We used VASP with LDA to calculate the distance to the site's neighbours and change in volume per atom of 9 silver-doped crystals. The table shows what came out.

\begin{tabular}{lrrrr}
\hline
crystal & crystal structure & defect & mean distance to neighbours (Å) & change in volume (\%) \\
\hline
Mg2Zn3O5 & Cm & Ag-doped, cell of 30 atoms & 2.1698 & 1.758 \\
MgSnSeS & R3m & Ag-doped, cell of 28 atoms & 2.7478 & -0.967 \\
MgAl2Ir & Heusler & Ag-doped, cell of 32 atoms & 2.6188 & 0.027 \\
BaMg14Ga & Amm2 & Ag-doped, cell of 32 atoms & 3.1210 & -0.754 \\
MgS & P6\_3mc & Ag-doped, cell of 32 atoms & 2.4582 & 0.018 \\
MgZnO2 & R3m & Ag-doped, cell of 32 atoms & 2.1480 & 1.736 \\
AlCuPt2 & P4/mmm & Ag-doped, cell of 32 atoms & 2.6945 & 0.401 \\
HfTiC2 & R-3m & Ag-doped, cell of 28 atoms & 2.2572 & 1.062 \\
Al6NiRu & P-6m2 & Ag-doped, cell of 32 atoms & 2.6958 & 1.405 \\
\hline
\end{tabular}

Crystals with a larger change in volume per atom mostly have a smaller distance to the site's neighbours. Ag-doped Al6NiRu and Ag-doped MgS depart from this pattern. The change in volume per atom is larger for Ag-doped Al6NiRu (1.405 %) than for Ag-doped MgS (0.018 %), yet the distance to the site's neighbours of Ag-doped Al6NiRu, at 2.6958 Å, is larger than the 2.4582 Å found for Ag-doped MgS. Of all the crystals in the table, Ag-doped BaMg14Ga has the largest distance to the site's neighbours (3.1210 Å) and Ag-doped MgZnO2 the smallest (2.1480 Å).